Below you find the mean nearest-neighbour distance, maximum zone-centre phonon frequency without LO shift, formation energy and density of 9 crystals that contain barium. None of these values were measured. They were calculated with MACE-MPA-0 in MACE 0.3.16.

```
crystal,structure,mean nearest-neighbour distance (Å),"max. phonon at Γ, no LO shift (cm⁻¹)",formation energy (eV/atom),density (g/cm³)
BaTi2SnO6,Pmm2,2.0006,809.28,-2.86,4.9
BaCa2Sn3O9,P4/mmm,2.2102,767.28,-2.26,5.7
Ba3HfTi2O9,Pmm2,2.1338,731.40,-3.32,6.6
Ba2NbAlO6,Fm-3m,2.1635,731.10,-3.03,6.2
Ba2TiRuO6,Fm-3m,2.1815,691.05,-2.57,6.5
Ba4HfNb2SnO12,P4/mmm,2.2590,677.20,-2.91,6.9
Ba2GaOsO6,Fm-3m,2.1866,676.39,-2.10,7.8
BaCuO2,Pmma,2.1459,462.37,-1.68,5.9
BaAu4P2,R-3m,2.7290,171.33,-0.23,10.9
```

Now compare the maximum zone-centre phonon frequency without LO shift with the density. Crystals with a higher maximum zone-centre phonon frequency without LO shift mostly have a lower density. This is a tendency, not a strict rule. Here is one exception. The maximum zone-centre phonon frequency without LO shift of Ba3HfTi2O9 is 731.40 cm⁻¹, and that of BaCuO2 is 462.37 cm⁻¹. So Ba3HfTi2O9 has the higher maximum zone-centre phonon frequency without LO shift. But the density of Ba3HfTi2O9 is higher: 6.6 g/cm³, compared with 5.9 g/cm³ for BaCuO2.